### Calculated band gaps for crystals that contain iodine

For 15 crystals that contain iodine, band gaps were calculated with r2SCAN+D3(BJ) in GPAW, and the table gives the results. All calculations use structures relaxed with PBE+D3(BJ). Mean atomic mass needs no calculation and is derived from the formula.

| crystal | structure | mean atomic mass (u) | band gap (eV) |
|---|---|---|---|
| CdHgI2Br2 | P-4m2 | 121.10 | 1.6 |
| Cs3HI2 | P4/mmm | 108.92 | 3.4 |
| AlCuAsI | R3m | 73.09 | 0.0 |
| SiPI | Ima2 | 61.99 | 0.4 |
| Na3HI2 | P4/mmm | 53.96 | 4.3 |
| SnPbI6 | R3 | 135.91 | 0.8 |
| NaInI4 | P3m1 | 107.57 | 0.0 |
| MgZnAsI | P3m1 | 72.88 | 1.0 |
| K3HI2 | P4/mmm | 62.02 | 4.0 |
| AgIO4 | I-42m | 49.79 | 0.7 |
| Pb2I3Br | P3m1 | 145.83 | 2.6 |
| BiIO | P4/nmm | 117.29 | 2.0 |
| MgI2 | CdI2 type | 92.70 | 4.1 |
| Bi2IBrO2 | P4mm | 109.46 | 2.0 |
| SbAsI3Cl3 | P3 | 85.47 | 2.7 |

Knowing the band gap of a crystal here says little about its mean atomic mass. Split by whether they contain hydrogen, the crystals give mean band gaps of 3.9 eV for the 3 that do and 1.5 eV for the others.